# Results for crystals with the half-Heusler structure that contain silicon: lattice parameter a, density, elastic constant C44 and elastic constant C12

Computed values of the lattice parameter a, density, elastic constant C44 and elastic constant C12 are given for 12 crystals with the half-Heusler structure that contain silicon. We used PET-OMat-S within UPET.

```
crystal  a (Å)  density (g/cm³)  C44 (GPa)  C12 (GPa)
RuMoSi    5.81            7.642      96.98     178.57
VNiSi     5.47            5.590      82.33     118.09
TiPdSi    5.87            5.978      77.94     124.32
VFeSi     5.46            5.499      69.13     128.97
TaNiSi    5.66            9.823      67.91     155.80
NbNiSi    5.67            6.534      58.42     143.26
NiSiGe    5.58            6.081      28.33     109.45
WMoSi     5.98            9.560      27.37     171.61
GaCuSi    5.79            5.513      16.70      78.33
VRuSi     5.71            6.422      13.72     159.06
VMoSi     5.88            5.712       2.02     140.09
VWSi      5.92            8.414       0.74     150.56
```

The elastic constant C12 reaches its maximum of 178.57 GPa for RuMoSi. Its minimum, 78.33 GPa, belongs to GaCuSi. In most cases, the crystals with a higher elastic constant C12 also have a higher density. RuMoSi and TaNiSi form an exception. RuMoSi leads in elastic constant C12, with 178.57 GPa against 155.80 GPa. Its density is lower nonetheless, with 7.642 g/cm³ against 9.823 g/cm³. The elastic constant C12 increases monotonically in VNiSi 118.09 GPa, NbNiSi 143.26 GPa, TaNiSi 155.80 GPa, where one element goes down its group. The 3 crystals that contain molybdenum have a mean elastic constant C12 of 163.42 GPa. The remaining crystals average 129.76 GPa.